# Crystals of three elements: minimum optical phonon frequency, volume per atom and maximum zone-centre phonon frequency without LO shift

We calculated the minimum optical phonon frequency, volume per atom and maximum zone-centre phonon frequency without LO shift of 10 crystals of three elements with SevenNet-0, using SevenNet 0.13.0. The results are given in the table.

| crystal | structure | min. optical phonon at Γ (cm⁻¹) | volume per atom (Å³) | max. phonon at Γ, no LO shift (cm⁻¹) |
|---|---|---|---|---|
| RbTl2Bi | Heusler | 44.44 | 35.42 | 75 |
| GaInSe3 | P6_3/mmc | −79.63 | 25.81 | 237 |
| Si4Ge5Pb | I-4m2 | 27.20 | 24.11 | 343 |
| TiSi3Ge4 | P-43m | 51.44 | 22.89 | 328 |
| BaZrO3 | I4/mcm | 11.82 | 15.40 | 777 |
| NbVZn6 | P4/mmm | 93.19 | 14.87 | 232 |
| TiNbSi4 | Amm2 | 91.83 | 14.83 | 343 |
| Fe2CoNi5 | Pmmm | 126.98 | 11.05 | 281 |
| WMoN2 | Cc | 54.78 | 10.37 | 701 |
| TiCrN2 | P4/mmm | 91.59 | 9.33 | 349 |

- There is a tendency for the minimum optical phonon frequency to decrease as the volume per atom increases.
- An exception is NbVZn6. Its volume per atom is larger than that of WMoN2 (14.87 Å³ against 10.37 Å³), but its minimum optical phonon frequency is higher: 93.19 cm⁻¹ against 54.78 cm⁻¹.
- Of all entries, RbTl2Bi has the largest volume per atom (35.42 Å³). TiCrN2 has the smallest (9.33 Å³).

We report imaginary phonon frequencies as negative values. Their presence indicates that the structure does not remain stable in this form.